## Crystals that contain silver: density and volume per atom

We ran SevenNet-l3i5 calculations in SevenNet on 7 crystals that contain silver, and what you see in the table are the resulting density and volume per atom.

| crystal | density (g/cm³) | volume per atom (Å³) |
|---|---|---|
| BaAgF3 (cubic perovskite) | 5.2 | 19.44 |
| InAgS2 (Pmn2_1) | 4.6 | 25.80 |
| AgAu3Pd2 (C2/m) | 14.7 | 17.19 |
| GaAgO2 (P6_3/mmc) | 6.9 | 12.55 |
| ZnAg2SiS4 (I-4) | 4.2 | 21.38 |
| BaAg2SnS4 (I222) | 4.8 | 26.16 |
| ScZr2AgO6 (I-42m) | 5.5 | 12.98 |

If you sort by volume per atom, the density mostly goes down, so a larger volume per atom tends to come with a lower density. Against the trend, BaAg2SnS4 has a larger volume per atom than ZnAg2SiS4, 26.16 Å³ against 21.38 Å³, and a density that is higher, 4.8 g/cm³ against 4.2 g/cm³. Why is BaAg2SnS4 denser than ZnAg2SiS4 when its atoms take up more room? Because its mean atomic mass is 75.0 u, against 54.7 u for ZnAg2SiS4. Density is mass over volume, so the heavier atoms more than make up for the extra space. The 3 crystals that contain sulfur have a mean density of 4.5 g/cm³, and the rest have one of 8.1 g/cm³. The density spans from 4.2 g/cm³ for ZnAg2SiS4 up to 14.7 g/cm³ for AgAu3Pd2.

Whether all of these crystals can be made is a separate question that calculations of this kind do not answer, since some exist only on paper.